# Computed outward shift of the neighbours, defect formation energy and maximum shift of a host atom for point defects in crystals that contain zinc

This memo covers 6 point defects in crystals that contain zinc. Their outward shift of the neighbours, defect formation energy and maximum shift of a host atom come from SevenNet-l3i5+D3(BJ) calculations run in SevenNet and are given in the table that follows.

| crystal | crystal structure | defect | mean outward shift of neighbours (Å) | defect formation energy (eV) | max. shift of a host atom (Å) |
|---|---|---|---|---|---|
| Mg3Zn4SeS6 | Cm | Mg vacancy (site 1 of 3), cell of 27 atoms | -0.2 | 5.467 | 0.2 |
| Zn6TeSe4S | P3m1 | Se vacancy (site 3 of 4), cell of 35 atoms | -0.4 | 3.816 | 0.8 |
| Zn3HgS4 | P-4m2 | Hg vacancy, +1.2% biaxial strain in the (001) plane, cell of 31 atoms | -0.3 | 2.000 | 0.3 |
| Zn3CdO4 | P3m1 | O vacancy (site 1 of 4), cell of 31 atoms | -0.2 | 4.165 | 0.4 |
| Zn3AlGaO6 | R3m | O vacancy (site 6 of 6), cell of 32 atoms | -0.1 | 4.931 | 0.6 |
| Mg2ZnCdO4 | P4/mmm | O vacancy (next to 2 Cd and 4 Mg), cell of 31 atoms | -0.1 | 4.200 | 0.7 |

For the 3 crystals that contain sulfur, the mean outward shift of the neighbours comes to -0.3 Å. For all others it comes to -0.1 Å. Sorting by defect formation energy and by outward shift of the neighbours gives broadly similar orders, since crystals with a higher defect formation energy tend to have a larger outward shift of the neighbours. When the Mg vacancy in Mg3Zn4SeS6 and the O vacancy in Mg2ZnCdO4 are compared, the tendency is reversed: the Mg vacancy in Mg3Zn4SeS6 has the higher defect formation energy, 5.467 eV against 4.200 eV, yet its outward shift of the neighbours is smaller, -0.2 Å against -0.1 Å. The defect energies are for neutral defects, with atoms exchanged against the pure elements.